## The defect formation energy, maximum shift of a host atom and outward shift of the neighbours of germanium vacancies

Here are 12 germanium vacancies, each with its defect formation energy, maximum shift of a host atom and outward shift of the neighbours as calculated using MACE-MPA-0 in MACE.

```json
[
  {"crystal": "GeO2", "crystal structure": "Pnnm", "defect": "Ge vacancy, −1% biaxial strain in the (100) plane, cell of 23 atoms", "defect formation energy (eV)": 10.62, "max. shift of a host atom (Å)": 0.07, "mean outward shift of neighbours (Å)": 0.04},
  {"crystal": "Si3Ge", "crystal structure": "P3m1", "defect": "Ge vacancy (site 4 of 4), cell of 47 atoms", "defect formation energy (eV)": 2.76, "max. shift of a host atom (Å)": 0.32, "mean outward shift of neighbours (Å)": -0.29},
  {"crystal": "Si7Ge3", "crystal structure": "C2", "defect": "Ge vacancy (site 2 of 2), cell of 39 atoms", "defect formation energy (eV)": 2.56, "max. shift of a host atom (Å)": 0.33, "mean outward shift of neighbours (Å)": -0.29},
  {"crystal": "Si5Ge2", "crystal structure": "R3m", "defect": "Ge vacancy (site 3 of 4), cell of 41 atoms", "defect formation energy (eV)": 2.43, "max. shift of a host atom (Å)": 0.29, "mean outward shift of neighbours (Å)": -0.26},
  {"crystal": "Si2Ge", "crystal structure": "C2/m", "defect": "Ge vacancy (next to 3 Ge and 1 Si), cell of 71 atoms", "defect formation energy (eV)": 2.15, "max. shift of a host atom (Å)": 0.40, "mean outward shift of neighbours (Å)": -0.33},
  {"crystal": "Ge", "crystal structure": "P6_3/mmc", "defect": "Ge vacancy, +1.2% biaxial strain in the (0001) plane, cell of 35 atoms", "defect formation energy (eV)": 2.09, "max. shift of a host atom (Å)": 0.29, "mean outward shift of neighbours (Å)": -0.28},
  {"crystal": "Ge9Sn", "crystal structure": "R3m", "defect": "Ge vacancy (site 5 of 9), cell of 29 atoms", "defect formation energy (eV)": 1.91, "max. shift of a host atom (Å)": 0.42, "mean outward shift of neighbours (Å)": -0.32},
  {"crystal": "Ge11C", "crystal structure": "P3m1", "defect": "Ge vacancy (site 11 of 11), cell of 35 atoms", "defect formation energy (eV)": 1.88, "max. shift of a host atom (Å)": 0.41, "mean outward shift of neighbours (Å)": -0.37},
  {"crystal": "MoGe2", "crystal structure": "Pnma", "defect": "Ge vacancy (8-fold site), cell of 23 atoms", "defect formation energy (eV)": 1.17, "max. shift of a host atom (Å)": 0.24, "mean outward shift of neighbours (Å)": -0.06},
  {"crystal": "Ge7C", "crystal structure": "P-43m", "defect": "Ge vacancy (next to 4 Ge), cell of 31 atoms", "defect formation energy (eV)": 1.16, "max. shift of a host atom (Å)": 0.45, "mean outward shift of neighbours (Å)": -0.40},
  {"crystal": "CaBe2Ge2", "crystal structure": "P4/nmm", "defect": "Ge vacancy (4-fold site), cell of 29 atoms", "defect formation energy (eV)": 0.72, "max. shift of a host atom (Å)": 0.12, "mean outward shift of neighbours (Å)": 0.05},
  {"crystal": "Ge3C", "crystal structure": "P6_3mc", "defect": "Ge vacancy (next to 3 C), cell of 31 atoms", "defect formation energy (eV)": 0.17, "max. shift of a host atom (Å)": 2.16, "mean outward shift of neighbours (Å)": -0.01}
]
```

Where the outward shift of the neighbours is larger, the maximum shift of a host atom is usually smaller. The trend is not without exceptions. The outward shift of the neighbours of the Ge vacancy in Ge3C is larger than that of the Ge vacancy in Si3Ge, −0.01 Å compared with −0.29 Å, but the maximum shift of a host atom of the Ge vacancy in Ge3C is larger: 2.16 Å against 0.32 Å. No crystal in the table has an outward shift of the neighbours above that of the Ge vacancy in CaBe2Ge2, which comes to 0.05 Å, and none falls below that of the Ge vacancy in Ge7C, at −0.40 Å. The defects are taken to be neutral, and the energies count atoms as exchanged with the elements in their pure form.